The following data cover 9 point defects in crystals that contain tungsten. For each, the table gives the outward shift of the neighbours, defect formation energy, maximum shift of a host atom and density of states near the Fermi level, calculated with PBEsol in VASP.

```
crystal    crystal structure                                               defect  mean outward shift of neighbours (Å)  defect formation energy (eV)  max. shift of a host atom (Å)  DOS within 0.4 eV of the Fermi level (states/eV per atom)
Al8CuPtW2             P4/mmm  W vacancy (next to 8 Al and 2 Pt), cell of 23 atoms                                 -0.04                         2.281                          0.101                                                       0.36
Ti2TaWN2                P4mm           Ti vacancy (site 1 of 2), cell of 23 atoms                                  0.03                         2.443                          0.189                                                       0.76
W3MoSi7Ge                 Pm           Si vacancy (site 6 of 7), cell of 23 atoms                                 -0.03                         3.095                          0.122                                                       0.38
WMo3N4                 P-3m1                          W vacancy, cell of 31 atoms                                  0.00                        -0.442                          0.103                                                       0.38
ZrWC2                   R-3m                   Zr-on-W antisite, cell of 28 atoms                                  0.06                        -1.623                          0.062                                                       0.30
NbW4                  I4/mmm            W vacancy (next to 8 W), cell of 24 atoms                                 -0.04                         4.385                          0.042                                                       0.58
Ta3WMo3                  R3m           Ta vacancy (site 1 of 3), cell of 27 atoms                                 -0.03                         4.419                          0.119                                                       0.67
TaWMo2N4                P3m1                  Mo-on-Ta antisite, cell of 32 atoms                                 -0.01                         1.123                          0.018                                                       0.33
Ir3W                P6_3/mmc                          W vacancy, cell of 23 atoms                                  0.00                         1.598                          0.035                                                       0.56
```

The highest defect formation energy in the table belongs to the Ta vacancy in Ta3WMo3 (4.419 eV). The lowest defect formation energy belongs to the Zr-on-W antisite in ZrWC2 (-1.623 eV). The density of states near the Fermi level and the defect formation energy tend to go together here. Where the density of states near the Fermi level is higher, the defect formation energy is mostly higher as well. The Ti vacancy in Ti2TaWN2 and the W vacancy in NbW4 show an exception. The density of states near the Fermi level is higher for the Ti vacancy in Ti2TaWN2 (0.76 states/eV per atom, against 0.58 states/eV per atom for the W vacancy in NbW4), yet the defect formation energy of the Ti vacancy in Ti2TaWN2 is lower: 2.443 eV against 4.385 eV.

All defects considered here carry no charge. Their energies refer to atoms exchanged with the pure elements.